### Crystals that contain sulfur: elastic constant C13 and volume per atom

The table below lists the elastic constant C13 and volume per atom of 12 crystals that contain sulfur, calculated with PET-OMat-S in UPET 0.3.1.

```
crystal     structure  C13 (GPa)  volume per atom (Å³)
Zn2HgS3         I-4m2         51                  22.3
Mg2Cd3SeS4        R3m         35                  25.6
NaAg2PS4        I-42m         33                  22.9
Ge8Te4SeS3       R-3m         33                  23.9
MgZn2CdS4        P3m1         39                  22.4
TiSn3Se4S4        R3m         17                  25.1
Sn2SeS           R-3m         43                  26.4
NbInCS            R3m         15                  17.8
ZrTiS2           P4mm         46                  17.0
Mg4CdS5          P3m1         38                  23.7
Zn3Cd2TeS4        R3m         35                  24.2
KVS2              R3m         32                  20.9
```

Among these crystals, NbInCS has the lowest elastic constant C13 (15 GPa) and Zn2HgS3 the highest (51 GPa). Compare the elastic constant C13 and volume per atom columns: no clear pattern links them. Mean elastic constant C13: 42 GPa for the 3 crystals that contain zinc, 32 GPa for all others.